## Table of band gap, electron affinity and ionisation energy for sheets that contain hafnium

Listed below are 12 sheets that contain hafnium with their band gap, electron affinity and ionisation energy, as obtained from HSE03 calculations in VASP. Prior to these calculations, all structures were relaxed with PBEsol.

```json
[
  {"crystal": "ZrHf2S6", "band gap (eV)": 1.742, "electron affinity (eV)": 5.1, "ionisation energy (eV)": 6.8},
  {"crystal": "ZrHf2SeS5", "band gap (eV)": 1.586, "electron affinity (eV)": 5.0, "ionisation energy (eV)": 6.6},
  {"crystal": "ZrHfS6", "band gap (eV)": 1.730, "electron affinity (eV)": 4.7, "ionisation energy (eV)": 6.4},
  {"crystal": "HfS3", "band gap (eV)": 1.722, "electron affinity (eV)": 4.7, "ionisation energy (eV)": 6.4},
  {"crystal": "Zr2Hf4Se7S5", "band gap (eV)": 1.199, "electron affinity (eV)": 5.0, "ionisation energy (eV)": 6.2},
  {"crystal": "HfSeS", "band gap (eV)": 1.250, "electron affinity (eV)": 4.9, "ionisation energy (eV)": 6.1},
  {"crystal": "Hf2Se3S", "band gap (eV)": 1.039, "electron affinity (eV)": 5.0, "ionisation energy (eV)": 6.0},
  {"crystal": "Zr2Hf4Se11S", "band gap (eV)": 0.963, "electron affinity (eV)": 5.0, "ionisation energy (eV)": 5.9},
  {"crystal": "ZrHf3Se7S", "band gap (eV)": 0.953, "electron affinity (eV)": 5.0, "ionisation energy (eV)": 5.9},
  {"crystal": "ZrHfP2ICl", "band gap (eV)": 1.592, "electron affinity (eV)": 4.3, "ionisation energy (eV)": 5.9},
  {"crystal": "ZrHf2Se6", "band gap (eV)": 0.930, "electron affinity (eV)": 4.9, "ionisation energy (eV)": 5.9},
  {"crystal": "HfPtSe2S2", "band gap (eV)": 1.034, "electron affinity (eV)": 4.8, "ionisation energy (eV)": 5.9}
]
```

Of all entries, ZrHf2S6 has the largest band gap, at 1.742 eV, and ZrHf2Se6 the smallest, at 0.930 eV. Crystals with a larger band gap tend to have a higher ionisation energy as well. Against this tendency, the ionisation energy of ZrHfP2ICl (5.9 eV) is lower than that of Zr2Hf4Se7S5 (6.2 eV), even though the band gap of ZrHfP2ICl (1.592 eV) is larger than that of Zr2Hf4Se7S5 (1.199 eV). When the table is divided into the 8 crystals that contain selenium and the rest, mean values of the band gap of 1.119 eV and 1.696 eV are found.